## Calcium-doped crystals: calculated change in volume per atom and gap between filled and empty levels

The table below collects the change in volume per atom and gap between filled and empty levels of 6 calcium-doped crystals, all of which were calculated at the r2SCAN+rVV10 level with the unnamed code.

```
crystal    crystal structure                      defect  change in volume (%)  gap between filled and empty levels (eV)
Ba4Zr3O10             I4/mmm  Ca-doped, cell of 34 atoms                  -1.6                                       3.7
PbTe               rock salt  Ca-doped, cell of 32 atoms                  -0.2                                       1.0
SnS                     Pnma  Ca-doped, cell of 32 atoms                  -0.8                                       1.1
SrCl2               fluorite  Ca-doped, cell of 48 atoms                  -0.7                                       5.8
LiO                 P6_3/mmc  Ca-doped, cell of 72 atoms                   3.4                                       0.0
InSe                     R3m  Ca-doped, cell of 28 atoms                   0.5                                       0.0
```

In most of these crystals a larger gap between filled and empty levels is matched by a smaller change in volume per atom, although this holds as a tendency rather than a rule. One departure from the trend concerns Ca-doped SrCl2 and Ca-doped Ba4Zr3O10. Although the gap between filled and empty levels of Ca-doped SrCl2 is larger, at 5.8 eV compared with 3.7 eV, its change in volume per atom is larger, -0.7 % against -1.6 %.